# Comparing work function and mean nearest-neighbour distance among sheets that contain tellurium

The table summarizes PBE+D3(BJ) results from VASP for the work function and mean nearest-neighbour distance of 15 sheets that contain tellurium.

<table>
<tr><th>crystal</th><th>form</th><th>work function (eV)</th><th>mean nearest-neighbour distance (Å)</th></tr>
<tr><td>CeTe3</td><td>single layer</td><td>4.565</td><td>3.15</td></tr>
<tr><td>Ce2TeI2</td><td>parallel, I over I</td><td>3.794</td><td>3.15</td></tr>
<tr><td>In2Te3</td><td>2 layers</td><td>5.220</td><td>2.94</td></tr>
<tr><td>ZrTe2</td><td>parallel, Te over Zr</td><td>4.860</td><td>2.89</td></tr>
<tr><td>HfTe2</td><td>2 layers</td><td>4.739</td><td>2.87</td></tr>
<tr><td>ZrTiTe4</td><td>single layer</td><td>4.846</td><td>2.80</td></tr>
<tr><td>WTe2</td><td>2 layers</td><td>4.388</td><td>2.75</td></tr>
<tr><td>Hf2TiTe3Se3</td><td>2 layers</td><td>4.898</td><td>2.68</td></tr>
<tr><td>HfTiTe2Se2</td><td>single layer</td><td>4.945</td><td>2.66</td></tr>
<tr><td>NbTeSe</td><td>2 layers</td><td>4.967</td><td>2.66</td></tr>
<tr><td>IrTe2</td><td>3 layers</td><td>4.876</td><td>2.66</td></tr>
<tr><td>Pt3Te2</td><td>2 layers</td><td>3.741</td><td>2.64</td></tr>
<tr><td>MoTeSe</td><td>5 layers</td><td>4.655</td><td>2.60</td></tr>
<tr><td>FeTe</td><td>2 layers</td><td>4.325</td><td>2.55</td></tr>
<tr><td>WMoTe2S2</td><td>2 layers</td><td>4.763</td><td>2.53</td></tr>
</table>

For these crystals, the mean nearest-neighbour distance and the work function appear to vary independently of each other.